The minimum optical phonon frequency, shear modulus and formation energy in the following table were computed in VASP with PBEsol, for 10 crystals of four elements.

| crystal | structure | min. optical phonon at Γ (cm⁻¹) | shear modulus (GPa) | formation energy (eV/atom) |
|---|---|---|---|---|
| Al2Ag2SeS3 | C2 | 26.2 | 19.72 | -0.711 |
| GaInBiAs | Pmm2 | 29.1 | 20.20 | -0.038 |
| GaIn2Cu3O6 | P-3m1 | 34.9 | 40.21 | -1.218 |
| AlGaInSb3 | Cm | 45.0 | 26.48 | -0.094 |
| Zn3TeSeS | Imm2 | 55.3 | 28.29 | -0.588 |
| CaMg2BiAs | P3m1 | 81.7 | 29.05 | -0.724 |
| YSc2InN4 | R-3m | 95.8 | 119.97 | -1.436 |
| LaMgBN | P4/nmm | 97.8 | 57.30 | -0.734 |
| Li2Mg2CO | R3m | 142.3 | 50.89 | -0.633 |
| B3SbAsP | Cm | 145.3 | 118.86 | 0.026 |

The lowest shear modulus belongs to Al2Ag2SeS3, at 19.72 GPa. The highest belongs to YSc2InN4, at 119.97 GPa. As a rule, a higher shear modulus goes with a higher minimum optical phonon frequency in this table, with some exceptions. GaIn2Cu3O6 and Zn3TeSeS go against this. The shear modulus of GaIn2Cu3O6 is higher (40.21 GPa against 28.29 GPa), but its minimum optical phonon frequency is lower than that of Zn3TeSeS (34.9 cm⁻¹ against 55.3 cm⁻¹). The same happens with YSc2InN4 and Li2Mg2CO. Although YSc2InN4 has a higher shear modulus than Li2Mg2CO (119.97 GPa versus 50.89 GPa), it has a minimum optical phonon frequency of 95.8 cm⁻¹, which is lower than the 142.3 cm⁻¹ found for Li2Mg2CO. Although YSc2InN4 and B3SbAsP are close in shear modulus (119.97 GPa against 118.86 GPa), their minimum optical phonon frequencies are well apart, at 95.8 cm⁻¹ and 145.3 cm⁻¹.

These results don't settle whether the crystals can be made. Some of them exist only on paper.